## Minimum direct gap and ionisation energy for a set of films that contain sulfur

This table holds the minimum direct gap and ionisation energy of 13 films that contain sulfur. All values were computed in CP2K at the PBE level.

\begin{tabular}{lrrrr}
\hline
crystal & crystal structure & film & minimum direct gap (eV) & ionisation energy (eV) \\
\hline
Ge5Te4S(010) & Cm & 8.3 Å & 0.944 & 4.81 \\
Mg2Zn3SnSe3S3(10-10) & P31m & 18.1 Å & 1.330 & 4.72 \\
BaS(110) & rock salt & 11.2 Å & 1.710 & 3.57 \\
ScCuS2(11-20) & P3m1 & 3.7 Å & 1.741 & 5.36 \\
BaSnS2(010) & – & 12 Å, Ba at the surface & 1.855 & 3.79 \\
AlCuS2(110) & I-42d & 7.6 Å & 1.965 & 5.44 \\
Zn5TeSe2S2(11-20) & R3m & 6.1 Å & 2.061 & 5.65 \\
Cd5SeS4(11-20) & R3m & 4.2 Å & 2.165 & 5.94 \\
Si7Se2S12(110) & – & 14 Å, Se at the surface & 2.183 & 6.34 \\
Cd2SeS(11-20) & P3m1 & 4.3 Å & 2.279 & 6.03 \\
BaHfS3(11-20) & P3m1 & 6.7 Å & 2.302 & 5.40 \\
AgGaS2(110) & I-42d & 4.1 Å & 2.660 & 6.23 \\
KYS2(11-20) & R-3m & 4.1 Å & 3.038 & 5.40 \\
\hline
\end{tabular}

No crystal here has a minimum direct gap above that of KYS2(11-20), which is 3.038 eV, and none has one below that of Ge5Te4S(010), which is 0.944 eV. Sorting by ionisation energy roughly sorts by minimum direct gap as well, in the same direction.

Si7Se2S12(110) and KYS2(11-20) go the other way. Although the ionisation energy of Si7Se2S12(110) is higher (6.34 eV versus 5.40 eV), its minimum direct gap of 2.183 eV is smaller than the 3.038 eV found for KYS2(11-20). ScCuS2(11-20) and KYS2(11-20) have nearly the same ionisation energy, 5.36 eV and 5.40 eV, yet their minimum direct gaps clearly differ: 1.741 eV and 3.038 eV.